**Calculated elastic constant C33 and refractive index of crystals of space group R-3m that contain sulfur**

Here are 8 crystals of space group R-3m that contain sulfur with their elastic constant C33 and refractive index. Every value comes from a PBEsol calculation run in VASP.

| crystal | C33 (GPa) | long-wavelength refractive index |
|---|---|---|
| RbLaS2 | 61.3 | 2.20 |
| NaYS2 | 68.9 | 2.32 |
| LiYS2 | 77.5 | 2.49 |
| LiInS2 | 79.8 | 2.62 |
| Mg2ZnCdS4 | 149.1 | 2.67 |
| YAgS2 | 86.9 | 2.89 |
| LuAgS2 | 91.7 | 2.90 |
| GaAuS2 | 328.4 | 3.08 |

No crystal in the table exceeds the refractive index of GaAuS2, at 3.08, and none falls below that of RbLaS2, at 2.20. Crystals with a higher elastic constant C33 tend to have a higher refractive index as well, though not in every case. Not every crystal fits. Mg2ZnCdS4 has an elastic constant C33 of 149.1 GPa and YAgS2 one of 86.9 GPa, so the elastic constant C33 of Mg2ZnCdS4 is higher. Yet the refractive index of Mg2ZnCdS4 is lower: 2.67 against 2.89.